This table holds the density of states near the Fermi level, outward shift of the neighbours and maximum shift of a host atom of 11 zirconium vacancies. All values were computed in the unnamed code at the PBE level.

| crystal | crystal structure | defect | DOS within 0.4 eV of the Fermi level (states/eV per atom) | mean outward shift of neighbours (Å) | max. shift of a host atom (Å) |
|---|---|---|---|---|---|
| ZrHf | WC type | Zr vacancy, cell of 35 atoms | 1.026 | -0.02 | 0.0 |
| Zr3Ta2C5 | R-3m | Zr vacancy (site 2 of 2), cell of 29 atoms | 0.208 | 0.07 | 0.1 |
| Zr2HfN3 | P2/m | Zr vacancy (site 2 of 3), cell of 23 atoms | 0.266 | 0.08 | 0.1 |
| Zr2Hf3N5 | R-3m | Zr vacancy, cell of 29 atoms | 0.269 | 0.07 | 0.1 |
| Zr8CN7 | C2/m | Zr vacancy (site 2 of 4), cell of 31 atoms | 0.275 | 0.10 | 0.1 |
| ZrHfNbN3 | Imm2 | Zr vacancy, cell of 29 atoms | 0.340 | 0.06 | 0.1 |
| Zr7HfN8 | C2/m | Zr vacancy (site 3 of 4), cell of 31 atoms | 0.281 | 0.09 | 0.1 |
| ZrSi2 | Fddd | Zr vacancy, cell of 35 atoms | 0.410 | -0.02 | 0.2 |
| YZr2Hf | P3m1 | Zr vacancy (site 2 of 6), cell of 47 atoms | 1.162 | -0.04 | 0.2 |
| ZrTaIr2Si2 | Pmn2_1 | Zr vacancy, cell of 23 atoms | 0.564 | -0.05 | 0.2 |
| ZrBe5 | P6/mmm | Zr vacancy, cell of 53 atoms | 0.296 | -0.03 | 0.2 |

The density of states near the Fermi level ranges from 0.208 states/eV per atom for the Zr vacancy in Zr3Ta2C5 up to 1.162 states/eV per atom for the Zr vacancy in YZr2Hf. In most cases a crystal whose density of states near the Fermi level is higher than another's has an outward shift of the neighbours that is smaller. The Zr vacancy in Zr8CN7 and the Zr vacancy in Zr3Ta2C5 go the other way. Although the density of states near the Fermi level of the Zr vacancy in Zr8CN7 is higher (0.275 states/eV per atom versus 0.208 states/eV per atom), its outward shift of the neighbours of 0.10 Å is larger than the 0.07 Å found for the Zr vacancy in Zr3Ta2C5. Split by whether they contain nitrogen, the crystals give mean densities of states near the Fermi level of 0.286 states/eV per atom (the 5 that do) and 0.611 states/eV per atom (the rest).